**The electronic permittivity, static permittivity, birefringence and bulk modulus of crystals of space group P3m1 from calculation**

We start with 6 crystals of space group P3m1. Their electronic permittivity, static permittivity, birefringence and bulk modulus were calculated with PBEsol in VASP, and the table shows the results.

```
crystal      electronic relative permittivity  static relative permittivity  birefringence, extraordinary less ordinary index  bulk modulus (GPa)
Ca2PCl                                   4.91                           9.6                                           -0.2773               39.13
LaYO3                                    4.71                          21.9                                           -0.0393              133.26
RbKGeF6                                  2.13                           7.8                                           -0.0162               26.02
Mg3ZnSiGeO8                              3.27                          10.0                                           -0.0127              123.45
MgBeO2                                   3.13                          10.5                                           -0.0085              151.20
Be3CdSeS3                                5.92                           8.4                                            0.1085               78.17
```

A higher static permittivity and a higher bulk modulus tend to go together in these crystals, even if not every crystal fits the pattern. One exception is worth pointing out: Ca2PCl has a higher static permittivity than Be3CdSeS3 (9.6 against 8.4), but its bulk modulus is lower, 39.13 GPa compared with 78.17 GPa.

It helps to split the table in two. Of the crystals, 3 contain oxygen, and their mean bulk modulus is 135.97 GPa, whereas the other crystals have a mean of 47.77 GPa. MgBeO2 stands out with the highest bulk modulus in the table (151.20 GPa), while the lowest bulk modulus belongs to RbKGeF6 (26.02 GPa).